## Calculated volume per atom, lattice parameter c and formation energy of crystals of space group P321 that contain fluorine

Calculations with PBE+U in VASP supply the volume per atom, lattice parameter c and formation energy of the 8 crystals of space group P321 that contain fluorine gathered in the following table.

```
crystal   volume per atom (Å³)  c (Å)  formation energy (eV/atom)
MnCrAgF6                 13.69  4.761                      -2.576
NaCdFeF6                 14.21  5.106                      -2.718
NaGaFeF6                 12.81  4.915                      -2.864
NaVCoF6                  12.37  4.571                      -2.871
LiMnInF6                 13.08  4.846                      -2.963
LiMnGaF6                 11.91  4.810                      -3.039
LiVMnF6                  11.91  4.727                      -3.157
LiMnAlF6                 11.34  4.772                      -3.454
```

Of the crystals listed, NaCdFeF6 has the largest volume per atom, 14.21 Å³, and LiMnAlF6 the smallest, 11.34 Å³. A larger volume per atom is, for the most part, accompanied by a higher formation energy. One exception is NaCdFeF6: its volume per atom is larger than that of MnCrAgF6 (14.21 Å³ against 13.69 Å³), yet its formation energy, -2.718 eV/atom, is lower than that of MnCrAgF6, -2.576 eV/atom. Going down the group in the series LiMnAlF6 11.34 Å³, LiMnGaF6 11.91 Å³, LiMnInF6 13.08 Å³, the volume per atom increases throughout.